This table covers 10 crystals of space group P-3m1 that contain tellurium. Their lattice parameters a come from r2SCAN calculations run in the unnamed code. Unlike the other columns, the mean atomic mass follows directly from the formula.

```
crystal   mean atomic mass (u)  a (Å)
Pb3Te2S                 151.48   4.49
Pb3TeS2                 135.55   4.36
Eu3Te2S                 123.86   4.46
GeSn2Te3                115.47   4.41
Sn3Te2Se                115.05   4.42
MgCdTe2                  97.98   4.27
Sn3TeS2                  91.31   4.25
Cd3TeS2                  88.16   3.99
CaCu2Te2                 84.47   4.36
Ge3TeS2                  68.27   3.96
```

In most pairs, the crystal with the larger lattice parameter a also has the higher mean atomic mass. Compare Sn3Te2Se with Pb3TeS2: the lattice parameter a is 4.42 Å against 4.36 Å, while the mean atomic mass is 115.05 u against 135.55 u, so Sn3Te2Se has the lower mean atomic mass despite the larger lattice parameter a. Another case runs against the trend. CaCu2Te2 has a larger lattice parameter a than Sn3TeS2, 4.36 Å against 4.25 Å, but its mean atomic mass of 84.47 u is lower than the 91.31 u of Sn3TeS2. The largest lattice parameter a in the table belongs to Pb3Te2S, at 4.49 Å, and the smallest to Ge3TeS2, at 3.96 Å. The lattice parameter a increases step by step along Ge3TeS2 3.96 Å, Sn3TeS2 4.25 Å, Pb3TeS2 4.36 Å, where only one element changes down a group.